## Results for the work function and density of states near the Fermi level of films with (110) faces

The table lists the work function and density of states near the Fermi level of 10 films with (110) faces, calculated with r2SCAN in VASP 6.6.1. The crystal structures had been relaxed with PBEsol before these calculations.

```json
[
  {"crystal": "LuH2(110)", "crystal structure": "fluorite", "film": "5.3 Å", "work function (eV)": 2.21, "DOS within 0.2 eV of the Fermi level (states/eV per atom)": 0.29},
  {"crystal": "LiBi(110)", "crystal structure": "P4/mmm", "film": "14.1 Å", "work function (eV)": 3.87, "DOS within 0.2 eV of the Fermi level (states/eV per atom)": 0.41},
  {"crystal": "NaBi(110)", "crystal structure": "–", "film": "14 Å, Na at the surface", "work function (eV)": 3.02, "DOS within 0.2 eV of the Fermi level (states/eV per atom)": 0.43},
  {"crystal": "VNi2(110)", "crystal structure": "Immm", "film": "10.2 Å", "work function (eV)": 4.95, "DOS within 0.2 eV of the Fermi level (states/eV per atom)": 0.86},
  {"crystal": "TaAlRu2(110)", "crystal structure": "P4/mmm", "film": "4.4 Å", "work function (eV)": 4.67, "DOS within 0.2 eV of the Fermi level (states/eV per atom)": 0.87},
  {"crystal": "ScAl(110)", "crystal structure": "CsCl type", "film": "7.1 Å", "work function (eV)": 4.02, "DOS within 0.2 eV of the Fermi level (states/eV per atom)": 0.91},
  {"crystal": "TaAlCo2(110)", "crystal structure": "P4/mmm", "film": "7.9 Å", "work function (eV)": 4.59, "DOS within 0.2 eV of the Fermi level (states/eV per atom)": 0.95},
  {"crystal": "VIr(110)", "crystal structure": "P4/mmm", "film": "11.5 Å", "work function (eV)": 4.78, "DOS within 0.2 eV of the Fermi level (states/eV per atom)": 1.03},
  {"crystal": "NiCu(110)", "crystal structure": "P4/mmm", "film": "14.0 Å", "work function (eV)": 4.87, "DOS within 0.2 eV of the Fermi level (states/eV per atom)": 1.29},
  {"crystal": "Ta(110)", "crystal structure": "bcc", "film": "4.6 Å", "work function (eV)": 4.69, "DOS within 0.2 eV of the Fermi level (states/eV per atom)": 1.42}
]
```

The work function tended to rise with the density of states near the Fermi level. Against this tendency, the density of states near the Fermi level of TaAlCo2(110) (0.95 states/eV per atom) exceeded that of VNi2(110) (0.86 states/eV per atom), while the work function of TaAlCo2(110), at 4.59 eV, was smaller than that of VNi2(110), at 4.95 eV. The extremes of the work function were 4.95 eV for VNi2(110) and 2.21 eV for LuH2(110).